Log entry: distance to the site's neighbours and change in volume per atom of aluminium-doped crystals

Below are the distance to the site's neighbours and change in volume per atom for 10 aluminium-doped crystals. I computed every value with PET-OMat-S in UPET.

\begin{tabular}{lrrrr}
\hline
crystal & crystal structure & defect & mean distance to neighbours (Å) & change in volume (\%) \\
\hline
InSb & wurtzite & Al-doped, cell of 36 atoms & 2.74 & -1.0 \\
Ni4As3Se5 & R3 & Al-doped, cell of 24 atoms & 2.57 & 2.7 \\
NiCu2SnSe4 & I-4 & Al-doped, cell of 32 atoms & 2.44 & -1.8 \\
Zn6TeS5 & P3m1 & Al-doped, cell of 36 atoms & 2.31 & 0.7 \\
Si4Ge3C & P-43m & Al-doped, cell of 32 atoms & 2.08 & 0.6 \\
WSnO5 & C2 & Al-doped, cell of 28 atoms & 1.96 & -2.6 \\
Ge2SnN4 & Cc & Al-doped, cell of 28 atoms & 1.92 & -0.1 \\
Mg2Zn5O7 & R3m & Al-doped, cell of 42 atoms & 1.82 & -0.2 \\
MgZn3O4 & Amm2 & Al-doped, cell of 32 atoms & 1.81 & -0.1 \\
Ni2SiO4 & spinel & Al-doped, cell of 28 atoms & 1.81 & 0.9 \\
\hline
\end{tabular}

The distance to the site's neighbours does not follow the change in volume per atom in any obvious way here. The 3 crystals that contain tin have a mean change in volume per atom of -1.5 %, the others one of 0.5 %.